Comparing density of states near the Fermi level, maximum zone-centre phonon frequency without LO shift, elastic constant C11 and band gap across crystals that contain lead

For 11 crystals that contain lead, we worked out the density of states near the Fermi level, maximum zone-centre phonon frequency without LO shift, elastic constant C11 and band gap. The method was PBE, and the program was the unnamed code. The table shows the values.

```
crystal,structure,DOS within 0.2 eV of the Fermi level (states/eV per atom),"max. phonon at Γ, no LO shift (cm⁻¹)",C11 (GPa),band gap (eV)
NbRuPb2O6,P4/mmm,0.28,691.75,294.98,0.00
BaNb2PbO6,P4/mmm,0.30,598.74,255.29,0.00
Si4Ge5Pb,I-4m2,0.07,377.78,121.03,0.00
PtRhPb4,I422,0.57,134.92,117.02,0.00
LiPbN,P4_2/mmc,0.24,715.88,100.64,0.00
Mg2PbP2,P-4m2,0.42,254.82,83.48,0.00
Ge2Pb3C,P3m1,0.28,425.91,64.45,0.00
La2Pb,P6_3/mmc,1.82,106.89,63.35,0.00
LiPb,CsCl type,0.36,241.80,43.77,0.00
GePb2,I-4m2,0.32,166.20,42.64,0.00
InPb,CsCl type,0.52,72.81,35.21,0.00
```

In most cases, a higher maximum zone-centre phonon frequency without LO shift goes with a higher elastic constant C11. There may be exceptions. Ge2Pb3C and PtRhPb4 go against this trend. The maximum zone-centre phonon frequency without LO shift of Ge2Pb3C is higher (425.91 cm⁻¹ against 134.92 cm⁻¹). But its elastic constant C11 is lower (64.45 GPa against 117.02 GPa). NbRuPb2O6 has the highest elastic constant C11 in the table, at 294.98 GPa. InPb has the lowest elastic constant C11, at 35.21 GPa. Band gaps from PBE are usually smaller than measured ones.